For 7 crystals that contain zirconium, volume per atom, Young's modulus and elastic constant C13 as calculated with PBEsol using GPAW.

| crystal | structure | volume per atom (Å³) | Young's modulus (GPa) | C13 (GPa) |
|---|---|---|---|---|
| KLaZr2O6 | P4/mmm | 13.8 | 222.7 | 100.7 |
| ZrSeO | P4/nmm | 14.6 | 221.1 | 103.7 |
| ZrHfSiB | P4/mmm | 16.5 | 185.2 | 40.0 |
| ZrSiS | P4/nmm | 16.6 | 238.0 | 81.6 |
| ZrAg | P4/nmm | 19.3 | 141.9 | 100.8 |
| Li5Zr2 | R-3m | 19.3 | 34.0 | 14.1 |
| ZrSnS4 | I-4 | 27.6 | 15.5 | 14.3 |

ZrSnS4 has the largest volume per atom (27.6 Å³), and KLaZr2O6 has the smallest volume per atom (13.8 Å³). Where volume per atom is larger, Young's modulus is mostly lower. For ZrSiS the volume per atom is larger than for ZrSeO (16.6 Å³, 14.6 Å³), but the Young's modulus is higher (238.0 GPa, 221.1 GPa).